Calculated formation energy, density and mean nearest-neighbour distance of crystals that contain silicon

Below, 12 crystals that contain silicon are listed together with their formation energy, density and mean nearest-neighbour distance, which were obtained from LDA calculations in CP2K 2026.2. Unlike the other columns, the mean atomic mass follows directly from the formula.

```
crystal    structure  formation energy (eV/atom)  density (g/cm³)  mean nearest-neighbour distance (Å)  mean atomic mass (u)
SiC3              Cc                       0.643              3.7                               1.6389                    16
Si3Sb4        P6_3/m                       0.436              4.4                               2.6014                    82
Si5SnC2           Cm                       0.233              4.0                               2.0189                    35
Si7GeSn4          Cm                       0.158              4.3                               2.4294                    62
Si4GeC3       P6_3mc                       0.069              3.7                               1.9300                    28
Ni3Si5P         P3m1                      −0.331              5.0                               2.3069                    39
CoNi3Si2      P2_1/m                      −0.569              7.9                               2.2644                    49
Ge2SiN4          R3m                      −0.705              6.0                               1.8499                    33
Ti3SiC2     P6_3/mmc                      −0.940              4.7                               2.1727                    33
Si3GeN4O2         P1                      −1.700              3.4                               1.6692                    24
SnSiO4         F-43m                      −2.109              2.7                               1.6470                    35
ZrSi2O6         C222                      −3.114              2.7                               1.6453                    27
```

The smallest mean nearest-neighbour distance was calculated for SiC3 and the largest for Si3Sb4, with values of 1.6389 Å and 2.6014 Å respectively. Where the mean nearest-neighbour distance is larger, the mean atomic mass is mostly higher too. One exception is given by Si4GeC3, whose mean nearest-neighbour distance (1.9300 Å) is larger than that of SnSiO4 (1.6470 Å) while its mean atomic mass (28 u) is lower than that of SnSiO4 (35 u).